We look at the minimum direct gap and ionisation energy of 13 films that contain antimony. The numbers are calculated, not measured. The method is PBEsol, and the program is GPAW 26.7.0.

```
crystal	crystal structure	film	minimum direct gap (eV)	ionisation energy (eV)
Sr2Zn2SbAsF2(100)	–	8 Å, Sb at the surface	0.5	3.3
SrCaSbI(110)	P4/mmm	13.2 Å	0.3	3.6
SrCd2SbP(11-20)	P3m1	4.5 Å	1.1	4.4
In3SbAs2(100)	I-4m2	8.9 Å	0.7	4.7
Al2GaSb3(010)	Cm	19.6 Å	0.7	4.7
GaIn2Sb3(100)	I-4m2	4.5 Å	0.7	4.8
AlIn2Sb2As(11-20)	P3m1	11.1 Å	0.7	4.8
BiSbSe3(010)	Cc	14.9 Å	0.8	4.8
ZnSiSbAs(11-20)	–	8 Å, As at the surface	0.6	4.9
AlGaSbAs(11-20)	R3m	8.3 Å	1.1	4.9
Al2GaSb2As(100)	Imm2	8.5 Å	1.0	5.0
Al4BSb5(100)	Imm2	4.2 Å	1.3	5.2
AlInSbP(11-20)	P3m1	8.5 Å	1.3	5.2
```

- A higher ionisation energy usually means a larger minimum direct gap in this table. The link is a tendency, not an exact one.
- Compare ZnSiSbAs(11-20) with SrCd2SbP(11-20). The ionisation energy of ZnSiSbAs(11-20) is higher, 4.9 eV against 4.4 eV. But the minimum direct gap of ZnSiSbAs(11-20) is smaller, 0.6 eV against 1.1 eV.
- The mean minimum direct gap is 1.0 eV for the 6 crystals that contain aluminium. It is 0.7 eV for the others.